Debye temperature and c-axis product of resistivity and mean free path calculated for crystals that contain nitrogen

For 19 crystals that contain nitrogen, the Debye temperature and c-axis product of resistivity and mean free path were obtained from r2SCAN calculations carried out in the unnamed code, and the results are compiled below.

```json
[
  {"crystal": "ZrWN (P3m1)", "elastic Debye temperature (K)": 449.3, "c-axis product of resistivity and mean free path (×10⁻¹⁶ Ω m²)": 12.11},
  {"crystal": "Ta2Mo2CN (I-4m2)", "elastic Debye temperature (K)": 497.9, "c-axis product of resistivity and mean free path (×10⁻¹⁶ Ω m²)": 11.06},
  {"crystal": "TiWN (I4_1md)", "elastic Debye temperature (K)": 500.2, "c-axis product of resistivity and mean free path (×10⁻¹⁶ Ω m²)": 15.75},
  {"crystal": "WN (WC type)", "elastic Debye temperature (K)": 516.0, "c-axis product of resistivity and mean free path (×10⁻¹⁶ Ω m²)": 5.05},
  {"crystal": "Hf2WCN2 (P3m1)", "elastic Debye temperature (K)": 522.4, "c-axis product of resistivity and mean free path (×10⁻¹⁶ Ω m²)": 52.91},
  {"crystal": "TiMoN (I4_1md)", "elastic Debye temperature (K)": 543.2, "c-axis product of resistivity and mean free path (×10⁻¹⁶ Ω m²)": 17.63},
  {"crystal": "Hf2NbC2N (P3m1)", "elastic Debye temperature (K)": 589.7, "c-axis product of resistivity and mean free path (×10⁻¹⁶ Ω m²)": 25.34},
  {"crystal": "Hf2TiCN2 (P-3m1)", "elastic Debye temperature (K)": 609.9, "c-axis product of resistivity and mean free path (×10⁻¹⁶ Ω m²)": 11.74},
  {"crystal": "HfNbCN (P4/mmm)", "elastic Debye temperature (K)": 611.3, "c-axis product of resistivity and mean free path (×10⁻¹⁶ Ω m²)": 7.26},
  {"crystal": "TiMoN (P3m1)", "elastic Debye temperature (K)": 614.0, "c-axis product of resistivity and mean free path (×10⁻¹⁶ Ω m²)": 10.10},
  {"crystal": "Ta2NbCN2 (P-6m2)", "elastic Debye temperature (K)": 618.8, "c-axis product of resistivity and mean free path (×10⁻¹⁶ Ω m²)": 78.66},
  {"crystal": "Zr2HfC2N (P3m1)", "elastic Debye temperature (K)": 652.1, "c-axis product of resistivity and mean free path (×10⁻¹⁶ Ω m²)": 27.50},
  {"crystal": "TiTaCN (P4/mmm)", "elastic Debye temperature (K)": 680.0, "c-axis product of resistivity and mean free path (×10⁻¹⁶ Ω m²)": 6.95},
  {"crystal": "HfTi2CN2 (P-3m1)", "elastic Debye temperature (K)": 710.7, "c-axis product of resistivity and mean free path (×10⁻¹⁶ Ω m²)": 16.92},
  {"crystal": "Zr2CN (P4/mmm)", "elastic Debye temperature (K)": 733.1, "c-axis product of resistivity and mean free path (×10⁻¹⁶ Ω m²)": 10.86},
  {"crystal": "ZrTiN2 (P4/mmm)", "elastic Debye temperature (K)": 771.9, "c-axis product of resistivity and mean free path (×10⁻¹⁶ Ω m²)": 6.35},
  {"crystal": "TiNbCN (P4/mmm)", "elastic Debye temperature (K)": 828.1, "c-axis product of resistivity and mean free path (×10⁻¹⁶ Ω m²)": 6.76},
  {"crystal": "Ti2VC2N (I4mm)", "elastic Debye temperature (K)": 974.6, "c-axis product of resistivity and mean free path (×10⁻¹⁶ Ω m²)": 13.99},
  {"crystal": "VN (WC type)", "elastic Debye temperature (K)": 1067.9, "c-axis product of resistivity and mean free path (×10⁻¹⁶ Ω m²)": 79.63}
]
```

- No clear relation between c-axis product of resistivity and mean free path and Debye temperature is apparent in this set.
- A close match in c-axis product of resistivity and mean free path between Ta2NbCN2 (78.66 ×10⁻¹⁶ Ω m²) and VN (79.63 ×10⁻¹⁶ Ω m²) is not reflected in the Debye temperature, which amounts to 618.8 K and 1067.9 K, respectively.
- The upper end of the Debye temperature range is occupied by VN (1067.9 K) and the lower end by ZrWN (449.3 K).